## Calculated bulk modulus and band gap of crystals that contain cadmium

Calculated bulk modulus and band gap for 10 crystals that contain cadmium are given in the table. The calculations used rev-vdW-DF2 as implemented in CP2K.

```
crystal,bulk modulus (GPa),band gap (eV)
CdI2 (R-3m),17,1.991
CdBr2 (R-3m),20,2.505
CdCl2 (R-3m),22,3.090
CsCdBr3 (cubic perovskite),28,0.608
TaCdSe2 (P-6m2),44,0.000
Cd5Te4Se (I4/mmm),51,0.000
ZnCd3Se3S (R3m),52,0.561
CdHg4S5 (I-4m2),54,0.000
Cd2TeSe (P4/mmm),55,0.000
ScCd (CsCl type),71,0.000
```

The bulk modulus and the band gap broadly move in opposite directions. Crystals with a higher bulk modulus mostly have a smaller band gap. This does not hold for CdCl2 and CdI2. Although the bulk modulus of CdCl2 is higher (22 GPa compared with 17 GPa), its band gap is larger (3.090 eV compared with 1.991 eV). For the 4 crystals that contain selenium, the band gap averages 0.140 eV. The remaining crystals average 1.366 eV.